**A comparison of change in volume per atom, maximum gap near the Fermi level and distance to the site's neighbours across point defects in crystals that contain copper**

This section turns to 6 point defects in crystals that contain copper, whose change in volume per atom, maximum gap near the Fermi level and distance to the site's neighbours were computed with N12 as implemented in VASP and are listed in the table that follows.

```
crystal,crystal structure,defect,change in volume (%),max. gap near the Fermi level (eV),mean distance to neighbours (Å)
CuBC4N4,P-43m,"Ag-doped, cell of 40 atoms",4.4,3.4,2.2111
Cu2GeSe2S,Cmc2_1,"P-doped, cell of 36 atoms",-0.3,0.3,2.2607
Cu2HgGeS4,I-42m,"In-doped, cell of 32 atoms",0.7,0.3,2.5233
AlCu2BS4,I-4,"Sn-doped, cell of 32 atoms",3.1,0.9,2.5279
Cu2HgSnSe4,I-42m,"Bi-doped, cell of 40 atoms",1.0,0.2,2.7630
CuInS2,P-4m2,"Br-doped, cell of 32 atoms",3.0,0.3,2.7938
```

The largest maximum gap near the Fermi level in the table is found for Ag-doped CuBC4N4, namely 3.4 eV, and the smallest for Bi-doped Cu2HgSnSe4, namely 0.2 eV. There is a general tendency for the change in volume per atom to increase along with the maximum gap near the Fermi level: a larger maximum gap near the Fermi level usually goes together with a larger change in volume per atom. P-doped Cu2GeSe2S runs against this tendency: its maximum gap near the Fermi level of 0.3 eV is larger than that of Bi-doped Cu2HgSnSe4 (0.2 eV), yet its change in volume per atom, −0.3 %, is smaller than the 1.0 % found for Bi-doped Cu2HgSnSe4.